## The distance to the site's neighbours, change in volume per atom and density of states near the Fermi level of point defects in crystals that contain selenium

The table below lists the calculated distance to the site's neighbours, change in volume per atom and density of states near the Fermi level of 7 point defects in crystals that contain selenium. All values were obtained with PBEsol in VASP.

| crystal | crystal structure | defect | mean distance to neighbours (Å) | change in volume (%) | DOS within 0.4 eV of the Fermi level (states/eV per atom) |
|---|---|---|---|---|---|
| FeSe | NiAs type | 6.25% As | 2.447 | -1.0 | 1.04 |
| PdTeSe | P3m1 | 16.7% P | 2.443 | -1.6 | 0.42 |
| InAgSe2 | R-3m | 14.3% Zn | 2.681 | -1.7 | 0.40 |
| CuRh2Se4 | spinel | Ti-doped, cell of 28 atoms | 2.543 | -0.2 | 0.38 |
| PtTeSe | Cm | Bi-doped, cell of 27 atoms | 2.752 | 1.0 | 0.35 |
| MgCr5Se8 | F-43m | S-doped, cell of 28 atoms | 2.406 | -1.0 | 0.31 |
| RbSr3AsSe2 | P4/mmm | Te-doped, cell of 28 atoms | 3.314 | 1.6 | 0.23 |

The spread in change in volume per atom is bounded by InAgSe2 with 14.3% Zn, at -1.7 %, and Te-doped RbSr3AsSe2, at 1.6 %. Broadly speaking, density of states near the Fermi level and change in volume per atom move in opposite directions in this table. The tendency does not hold everywhere. For FeSe with 6.25% As, the density of states near the Fermi level is 1.04 states/eV per atom, above the 0.40 states/eV per atom of InAgSe2 with 14.3% Zn, but the change in volume per atom of FeSe with 6.25% As, -1.0 %, is larger than that of InAgSe2 with 14.3% Zn, -1.7 %.